The numbers in this table are calculated, not measured: densities of states near the Fermi level for 15 crystals that contain sulfur, from PBE runs in GPAW 26.7.0. The crystal structures were relaxed beforehand with PBEsol. For the mean atomic mass, the formula is all we need, so it isn't a result of the calculations.

| crystal | DOS within 0.2 eV of the Fermi level (states/eV per atom) | mean atomic mass (u) |
|---|---|---|
| Mg2Sn2Te3S (Pmmm) | 0.10 | 87.61 |
| InBiS2 (P-6m2) | 0.21 | 96.98 |
| FeCu2GeS4 (I-42m) | 0.27 | 47.98 |
| KTaS3 (cubic perovskite) | 0.34 | 63.25 |
| CoCu2GeS4 (I-42m) | 0.43 | 48.36 |
| Na2Ni2CS (P4mm) | 0.44 | 34.57 |
| Pd3Bi2S2 (R-3m) | 0.44 | 114.48 |
| WSnS4 (Cmmm) | 0.45 | 71.80 |
| CdCuS2 (P3m1) | 0.54 | 60.02 |
| TaS2 (Pnnm) | 0.54 | 81.69 |
| WS3 (Imma) | 0.55 | 70.00 |
| HgBiS2 (P3m1) | 0.55 | 118.42 |
| Cu4TeSeS2 (P-6m2) | 0.69 | 65.61 |
| CdCu3S4 (Amm2) | 0.79 | 53.91 |
| MoSnS4 (P-4m2) | 0.81 | 57.15 |

The density of states near the Fermi level runs from 0.10 states/eV per atom for Mg2Sn2Te3S up to 0.81 states/eV per atom for MoSnS4. Density of states near the Fermi level and mean atomic mass look unrelated in this set, at least as far as we can tell from the table. With density of states near the Fermi level values of 0.54 states/eV per atom and 0.55 states/eV per atom, TaS2 and HgBiS2 are almost level, yet their mean atomic masses differ clearly (81.69 u against 118.42 u).